### Calculated effective hole mass and volume per atom of crystals of three elements

This data set lists the effective hole mass and volume per atom of 7 crystals of three elements. All values were calculated with HSE06+D3 in VASP.

```
crystal  structure  hole mass (mₑ)  volume per atom (Å³)
HfTiS4       P-3m1           0.284                21.058
Ba3PbO4       Amm2           0.400                20.246
AsOF            Cc           1.630                17.384
In2TeSe      P-3m1           0.232                33.203
YSiTe3       P-31m           0.342                33.672
H6C8O         P2_1           3.955                 9.810
InSiTe3      P-31m           0.386                31.432
```

On the whole, effective hole mass and volume per atom move in opposite directions: where the effective hole mass is larger, the volume per atom tends to be smaller. The trend does not hold for YSiTe3 and HfTiS4. Although YSiTe3 has the larger effective hole mass of the two (0.342 mₑ versus 0.284 mₑ), its volume per atom of 33.672 Å³ is larger than that of HfTiS4 (21.058 Å³). The 3 crystals that contain oxygen have a mean effective hole mass of 1.995 mₑ. For the remaining entries the mean is 0.311 mₑ.